The band gaps of 16 crystals of space group P-43m are given below. These values come from calculations with MS2 in GPAW. All crystal structures had been optimized with PBEsol before the calculations. The calculations do not produce the mean atomic mass. That value is fixed by the composition of each crystal.

```json
[
  {"crystal": "AlP3N4", "band gap (eV)": 0.00, "mean atomic mass (u)": 22.0},
  {"crystal": "Zn3CdO4", "band gap (eV)": 0.29, "mean atomic mass (u)": 46.6},
  {"crystal": "AlIn3N4", "band gap (eV)": 0.52, "mean atomic mass (u)": 53.4},
  {"crystal": "TaAu3S4", "band gap (eV)": 0.61, "mean atomic mass (u)": 112.5},
  {"crystal": "NbCu3Te4", "band gap (eV)": 0.98, "mean atomic mass (u)": 99.2},
  {"crystal": "ZnCd3Se4", "band gap (eV)": 1.07, "mean atomic mass (u)": 89.8},
  {"crystal": "Al4Sb3As", "band gap (eV)": 1.23, "mean atomic mass (u)": 68.5},
  {"crystal": "Zn3CdSe4", "band gap (eV)": 1.44, "mean atomic mass (u)": 78.1},
  {"crystal": "NbCu3Se4", "band gap (eV)": 1.50, "mean atomic mass (u)": 74.9},
  {"crystal": "Li4Mg4AsP3", "band gap (eV)": 1.69, "mean atomic mass (u)": 24.4},
  {"crystal": "SiSn3C4", "band gap (eV)": 1.75, "mean atomic mass (u)": 54.0},
  {"crystal": "NbCu3S4", "band gap (eV)": 1.86, "mean atomic mass (u)": 51.5},
  {"crystal": "Si3SnC4", "band gap (eV)": 1.94, "mean atomic mass (u)": 31.4},
  {"crystal": "TaCu3S4", "band gap (eV)": 2.07, "mean atomic mass (u)": 62.5},
  {"crystal": "Li3TaS4", "band gap (eV)": 3.51, "mean atomic mass (u)": 41.3},
  {"crystal": "Na3TaS4", "band gap (eV)": 3.55, "mean atomic mass (u)": 47.3}
]
```

Sorting by the band gap does not put the mean atomic mass in any clear order. The two quantities appear unrelated here. Look at NbCu3S4 1.86 eV, NbCu3Se4 1.50 eV, NbCu3Te4 0.98 eV. The crystals differ only in one element, which descends its group. The band gap decreases throughout. Some crystals here contain tantalum, namely 4 of them. Their band gap averages 2.44 eV. The rest average 1.19 eV. Look at the column for the band gap. Its largest entry, 3.55 eV, is that of Na3TaS4. Its smallest entry, 0.00 eV, is that of AlP3N4.